# On the volume per atom, density and density of states near the Fermi level of crystals that contain gallium

We calculated the volume per atom, density and density of states near the Fermi level of 11 crystals that contain gallium with PBEsol in the unnamed plane-wave code. The table reports the results. The formula alone fixes the mean atomic mass listed in the table.

| crystal | volume per atom (Å³) | mean atomic mass (u) | density (g/cm³) | DOS within 0.2 eV of the Fermi level (states/eV per atom) |
|---|---|---|---|---|
| MnGaPt2 (Heusler) | 14.424 | 128.7 | 14.817 | 0.516 |
| La6MgGa (P4/mmm) | 29.910 | 115.9 | 6.436 | 1.282 |
| GaCuTe2 (I4_1/amd) | 21.870 | 97.1 | 7.374 | 0.519 |
| Ga2InB2Sb5 (R3m) | 25.112 | 88.5 | 5.850 | 0.126 |
| ZrGa2 (Cmcm) | 17.867 | 76.9 | 7.146 | 0.601 |
| Ga4SbAs4N (R3m) | 21.411 | 71.4 | 5.540 | 0.030 |
| Mn3Ga (P6_3/mmc) | 11.335 | 58.6 | 8.589 | 1.501 |
| Al3GaSe4 (I-42m) | 21.939 | 58.3 | 4.414 | 0.090 |
| Ga2Ni2N (P4/mmm) | 12.167 | 54.2 | 7.393 | 0.549 |
| Ga3Sb2N5 (R3m) | 13.499 | 52.3 | 6.430 | 0.179 |
| Ti2GaN (P6_3/mmc) | 12.652 | 44.9 | 5.889 | 0.409 |

The density broadly follows the density of states near the Fermi level. The tendency does not hold for La6MgGa and MnGaPt2. Although the density of states near the Fermi level is higher for La6MgGa, at 1.282 states/eV per atom compared with 0.516 states/eV per atom, its density of 6.436 g/cm³ is lower than the 14.817 g/cm³ of MnGaPt2. The density of states near the Fermi level is highest for Mn3Ga (1.501 states/eV per atom). It is lowest for Ga4SbAs4N (0.030 states/eV per atom). MnGaPt2 and GaCuTe2 match closely in density of states near the Fermi level, at 0.516 states/eV per atom and 0.519 states/eV per atom respectively. Their densities, 14.817 g/cm³ and 7.374 g/cm³, do not.